Set: 9 crystals of space group C2. Quantities: transverse speed of sound, volume per atom and formation energy. Source: PET-OMat-S calculations in UPET 0.3.1.

| crystal | transverse speed of sound (km/s) | volume per atom (Å³) | formation energy (eV/atom) |
|---|---|---|---|
| In3Au7 | 0.890 | 19.428 | -0.13 |
| AlGa2In5Te8 | 1.464 | 32.044 | -0.26 |
| Al3In5Te8 | 1.526 | 32.338 | -0.30 |
| MgHg3Ge2Se8 | 1.599 | 27.951 | -0.37 |
| Ni3Pd3C2 | 2.332 | 11.624 | 0.13 |
| Ta4Nb2CN2 | 2.889 | 13.755 | -0.80 |
| HfTiSi2Ge2 | 3.397 | 16.191 | -0.43 |
| Ta3Nb3C5N | 3.659 | 12.210 | -0.34 |
| Fe6NiPtB8 | 3.775 | 8.376 | -0.27 |

Top of the range in transverse speed of sound: Fe6NiPtB8, 3.775 km/s. Bottom: In3Au7, 0.890 km/s. A larger volume per atom usually goes with a lower transverse speed of sound in this table. The trend fails for Al3In5Te8 against In3Au7. Volume per atom: 32.338 Å³ and 19.428 Å³. Transverse speed of sound: 1.526 km/s and 0.890 km/s. The transverse speed of sound of Al3In5Te8 is higher despite the larger volume per atom. Mean transverse speed of sound: 1.293 km/s for the 3 crystals that contain indium, 2.942 km/s for the others.